### Survey of distance to the site's neighbours and density of states near the Fermi level across fluorine-doped crystals

For 15 fluorine-doped crystals, the distance to the site's neighbours and density of states near the Fermi level were calculated with PBEsol using VASP, and the results are collected in the table below.

```
crystal    crystal structure                     defect  mean distance to neighbours (Å)  DOS within 0.4 eV of the Fermi level (states/eV per atom)
ZrHfN2                P4/mmm  F-doped, cell of 32 atoms                            2.447                                                       0.32
NbC                rock salt  F-doped, cell of 32 atoms                            2.446                                                       0.34
Zr3HfCN3                P3m1  F-doped, cell of 32 atoms                            2.395                                                       0.27
HfTiC2                P4/mmm  F-doped, cell of 32 atoms                            2.379                                                       0.23
Zr2Ti2CN3               R-3m  F-doped, cell of 32 atoms                            2.355                                                       0.33
MoN                   P6_3mc  F-doped, cell of 32 atoms                            2.347                                                       0.41
Ta2C               CdI2 type  F-doped, cell of 27 atoms                            2.317                                                       0.38
TiMoCN                  P3m1  F-doped, cell of 32 atoms                            2.290                                                       0.48
Ti4CN3                 Pm-3m  F-doped, cell of 32 atoms                            2.275                                                       0.41
TaNbN                   P31m  F-doped, cell of 27 atoms                            2.252                                                       0.47
Nb2N                   P-31m  F-doped, cell of 27 atoms                            2.244                                                       0.52
Ti8N5                  P-4m2  F-doped, cell of 26 atoms                            2.196                                                       0.61
CaPd3O4                Pm-3n  F-doped, cell of 32 atoms                            2.117                                                       0.23
RuO2                P4_2/mnm  F-doped, cell of 24 atoms                            2.080                                                       0.62
TiH2                fluorite  F-doped, cell of 24 atoms                            2.008                                                       0.53
```

On balance, a higher density of states near the Fermi level goes with a smaller distance to the site's neighbours in this set. An exception is F-doped MoN compared with F-doped CaPd3O4: although the density of states near the Fermi level of F-doped MoN is higher (0.41 states/eV per atom against 0.23 states/eV per atom), its distance to the site's neighbours is larger (2.347 Å against 2.117 Å).